The table lists minimum direct gap and effective electron mass for 17 crystals of three elements, calculated with r2SCAN+D4 in VASP 6.6.1. All geometries come from a prior relaxation with r2SCAN.

| crystal | minimum direct gap (eV) | electron mass (mₑ) |
|---|---|---|
| MgHg4S5 (I-4) | 0.6 | 0.1 |
| AlIn3N4 (Pm) | 0.7 | 0.1 |
| Cd5Te3Se2 (Cm) | 1.0 | 0.1 |
| ZnCd3Se4 (P2_1) | 1.2 | 0.1 |
| Al3SbAs2 (Cm) | 1.5 | 0.3 |
| Zn5Te3Se2 (Cm) | 1.6 | 0.1 |
| Be7HgTe8 (Pm) | 1.6 | 0.3 |
| BaCu2O2 (I4_1/amd) | 1.7 | 0.4 |
| Zn5Cd3S8 (P3m1) | 1.7 | 0.2 |
| CaCu2O2 (I4_1/amd) | 1.7 | 0.3 |
| Mg7HgTe8 (Pm) | 1.7 | 0.2 |
| Ba2Bi2O5 (P2_1/c) | 2.4 | 0.6 |
| Mg5Te3Se2 (Cm) | 2.8 | 0.2 |
| Ca5ZnO6 (P-6m2) | 3.0 | 0.5 |
| Mg5ZnO6 (P-6m2) | 3.5 | 0.4 |
| Al5GaN6 (P31m) | 4.4 | 0.3 |
| Al2SiO5 (P-1) | 6.8 | 0.4 |

Of all entries, Al2SiO5 reaches the largest minimum direct gap (6.8 eV), while MgHg4S5 has the smallest (0.6 eV). As a rule, the entries with larger effective electron masses also show larger minimum direct gaps.

Compare Ba2Bi2O5 with Al5GaN6: effective electron mass 0.6 mₑ and 0.3 mₑ, minimum direct gap 2.4 eV and 4.4 eV. Here the larger effective electron mass comes with the smaller minimum direct gap. For the remaining entries the mean minimum direct gap is 1.7 eV, against 3.2 eV for the 6 that contain oxygen.